## Density, mean nearest-neighbour distance and formation energy for a set of crystals of space group P3m1

For 10 crystals of space group P3m1, the table gives the density, mean nearest-neighbour distance and formation energy as obtained from PET-OMat-S calculations carried out with UPET 0.3.1. Unlike the other columns, the mean atomic mass needs no calculation. It is fixed by the formula alone.

| crystal | density (g/cm³) | mean atomic mass (u) | mean nearest-neighbour distance (Å) | formation energy (eV/atom) |
|---|---|---|---|---|
| TiTaN | 10.4 | 81 | 2.1338 | −1.157 |
| Co5CuAg2 | 9.3 | 72 | 2.5169 | 0.243 |
| Ti2CoCuSn2 | 7.4 | 76 | 2.5893 | −0.282 |
| TiNb | 6.5 | 70 | 2.8866 | 0.149 |
| Ga4In2As3N3 | 6.0 | 65 | 2.3094 | −0.059 |
| TiNbN2 | 5.5 | 42 | 1.9731 | −1.084 |
| SiGe7 | 4.8 | 67 | 2.4685 | 0.013 |
| Mg2Cu4Te3S3 | 4.7 | 65 | 2.3622 | −0.467 |
| Si5Sn7 | 4.6 | 81 | 2.6069 | 0.172 |
| Na2Li2SeS3 | 2.4 | 29 | 2.5114 | −0.860 |

The highest formation energy in the table belongs to Co5CuAg2 (0.243 eV/atom), the lowest to TiTaN (−1.157 eV/atom). On the whole, the formation energy is higher where the mean nearest-neighbour distance is larger. An exception is found in Na2Li2SeS3 and Ga4In2As3N3, where the crystal with the larger mean nearest-neighbour distance, Na2Li2SeS3 (2.5114 Å against 2.3094 Å), has the lower formation energy, −0.860 eV/atom against −0.059 eV/atom.